### Computed surface energy and mean nearest-neighbour distance of films that contain germanium

Here are surface energy and mean nearest-neighbour distance for 8 films that contain germanium. The calculations used PET-OMAD-S and were carried out in UPET.

| crystal | crystal structure | film | surface energy (J/m²) | mean nearest-neighbour distance (Å) |
|---|---|---|---|---|
| Rh2SiGe(010) | Pmc2_1 | 6.4 Å | 2.37 | 2.30 |
| GeS(11-20) | R3m | 7.5 Å | 0.29 | 2.44 |
| TaWSi2Ge2(100) | C2/m | 8.2 Å | 1.79 | 2.60 |
| TiMoSi2Ge2(100) | C2 | 4.2 Å | 1.50 | 2.55 |
| TiPtGe2(010) | Pmc2_1 | 12.9 Å | 1.48 | 2.52 |
| CoIrSiGe(100) | P2_1 | 14.1 Å | 1.36 | 2.37 |
| TiGeO4(010) | Cmmm | 9.8 Å | 1.17 | 1.88 |
| Ge2SnTe2Se(11-20) | P3m1 | 6.2 Å | 0.49 | 2.67 |

The mean nearest-neighbour distance ranges from 1.88 Å for TiGeO4(010) to 2.67 Å for Ge2SnTe2Se(11-20). Knowing the surface energy of a crystal here says little about its mean nearest-neighbour distance.